A comparison of density of states near the Fermi level, surface energy, work function and mean nearest-neighbour distance in films with (100) faces that contain germanium

This section looks at 18 films with (100) faces that contain germanium. For each of them, the density of states near the Fermi level, surface energy, work function and mean nearest-neighbour distance were calculated with PBEsol, using GPAW.

```
crystal	crystal structure	film	DOS within 0.2 eV of the Fermi level (states/eV per atom)	surface energy (J/m²)	work function (eV)	mean nearest-neighbour distance (Å)
YTiGe(100)	P4/nmm	6.0 Å	1.468	1.8	3.65	2.735
Hf3Ge2(100)	P4/mbm	10.7 Å	0.868	2.4	3.93	2.688
ZrGe(100)	NiAs type	5.6 Å	1.097	1.7	4.00	2.678
HfTiSi3Ge(100)	C2	4.3 Å	0.570	1.7	4.16	2.497
Hf2Si3Ge(100)	C2	4.4 Å	0.560	1.7	4.17	2.508
TaMoSi2Ge2(100)	C2/m	12.2 Å	0.588	1.9	4.23	2.613
LaRhGe3(100)	I4mm	4.4 Å	0.701	1.2	4.26	2.600
TiNiSiGe(100)	Pmn2_1	7.7 Å	0.532	1.4	4.36	2.408
NbWSi2Ge2(100)	C2/m	4.1 Å	0.875	1.9	4.44	2.538
WSiGe(100)	C2/m	16.0 Å	0.519	2.3	4.57	2.613
RuMoGe2(100)	P2_1	9.8 Å	0.781	2.3	4.63	2.465
NiGe(100)	Pnma	13.3 Å	0.460	2.1	4.69	2.337
PdPtSiGe(100)	Pmn2_1	5.3 Å	0.454	1.5	4.70	2.408
NiPd2RuGe2(100)	P4/nmm	7.3 Å	0.721	1.6	4.73	2.437
WGe2(100)	I4/mmm	8.3 Å	0.515	2.2	4.80	2.630
Si2GeC(100)	Pmn2_1	5.1 Å	0.445	1.4	4.86	2.002
Pt2Ge3(100)	Pnma	8.2 Å	0.594	1.9	4.86	2.463
NiPdGe2(100)	Pmn2_1	3.5 Å	0.594	1.3	4.87	2.441
```

The largest work function is found for NiPdGe2(100) and the smallest for YTiGe(100), with values of 4.87 eV and 3.65 eV. When the crystals are compared, those with a larger work function usually show a smaller mean nearest-neighbour distance, though there may be exceptions.

WGe2(100) and TiNiSiGe(100) go against this tendency. WGe2(100) has the larger work function of the two (4.80 eV against 4.36 eV), but its mean nearest-neighbour distance (2.630 Å) is larger than that of TiNiSiGe(100) (2.408 Å). The same kind of deviation appears for WSiGe(100) and HfTiSi3Ge(100). The work function of WSiGe(100) is larger (4.57 eV against 4.16 eV), while its mean nearest-neighbour distance, 2.613 Å, is larger than the value of 2.497 Å for HfTiSi3Ge(100). Si2GeC(100) and NiPdGe2(100) are almost equal in work function, at 4.86 eV and 4.87 eV, yet they differ clearly in mean nearest-neighbour distance, which is 2.002 Å for Si2GeC(100) and 2.441 Å for NiPdGe2(100). A mean work function of 4.06 eV is found for the 3 crystals that contain titanium, while the other crystals have a mean of 4.52 eV.